VASP calculations with PBEsol give the Young's modulus and Debye temperature listed here for 18 crystals of space group F-43m.

| crystal | Young's modulus (GPa) | elastic Debye temperature (K) |
|---|---|---|
| Be5Pt | 383 | 746.73 |
| BeFeNiSi | 303 | 661.93 |
| TiAlFeCo | 330 | 648.43 |
| BaSrZrTiO6 | 254 | 586.06 |
| BaSrZrPdO6 | 241 | 535.00 |
| KBaNbPbO6 | 207 | 477.73 |
| Hf5SiN8 | 283 | 475.18 |
| TiSiO4 | 72 | 454.02 |
| Li2AlRh | 104 | 418.70 |
| HfZn4SnO8 | 132 | 388.22 |
| TiCu4Ir | 196 | 371.42 |
| Li2GaIr | 116 | 316.39 |
| CsRbKCrF6 | 46 | 268.31 |
| LuYCuOs | 133 | 263.19 |
| LuYMgOs | 85 | 220.25 |
| KMg2Ga | 22 | 202.88 |
| RbKWCl6 | 21 | 165.21 |
| CsRbPdCl6 | 18 | 155.02 |

- The Young's modulus and the Debye temperature tend to rise together: a higher Young's modulus mostly comes with a higher Debye temperature.
- LuYCuOs does not fit this trend. Its Young's modulus is higher than that of TiSiO4 (133 GPa against 72 GPa), yet its Debye temperature is lower (263.19 K against 454.02 K).
- Averaged over the 3 crystals that contain rubidium, the Young's modulus is 28 GPa. The remaining crystals average 191 GPa.
- The highest Young's modulus belongs to Be5Pt (383 GPa), the lowest to CsRbPdCl6 (18 GPa).